The following table gives mean nearest-neighbour distance, surface energy, density of states near the Fermi level and work function for 6 films with (100) faces. These are calculated values, obtained with the unnamed code at the PBEsol level.

| crystal | crystal structure | film | mean nearest-neighbour distance (Å) | surface energy (J/m²) | DOS within 0.2 eV of the Fermi level (states/eV per atom) | work function (eV) |
|---|---|---|---|---|---|---|
| RuB2(100) | Pmmn | 11.4 Å | 1.897 | 2.9 | 0.3 | 5.1 |
| ZrTi5N6(100) | C2/m | 12.8 Å | 2.075 | 1.7 | 0.4 | 3.1 |
| AlCoAg(100) | I4mm | 5.8 Å | 2.433 | 1.9 | 1.1 | 4.3 |
| YCu2Si2(100) | I4/mmm | 3.9 Å | 2.449 | 1.8 | 0.4 | 4.1 |
| InNiPdSb(100) | Pmn2_1 | 3.6 Å | 2.466 | 1.0 | 0.7 | 4.3 |
| Y2Ni2Ge(100) | Immm | 6.1 Å | 2.539 | 1.5 | 0.8 | 3.5 |

On the whole, crystals with a larger mean nearest-neighbour distance have a lower surface energy. Compare AlCoAg(100) with ZrTi5N6(100): mean nearest-neighbour distance 2.433 Å against 2.075 Å, surface energy 1.9 J/m² against 1.7 J/m². Here the larger mean nearest-neighbour distance comes with a higher surface energy, contrary to the tendency. Of the crystals listed, RuB2(100) has the highest surface energy (2.9 J/m²) and InNiPdSb(100) the lowest (1.0 J/m²). YCu2Si2(100) and InNiPdSb(100) have nearly the same mean nearest-neighbour distance (2.449 Å and 2.466 Å) but clearly different surface energies (1.8 J/m² and 1.0 J/m²).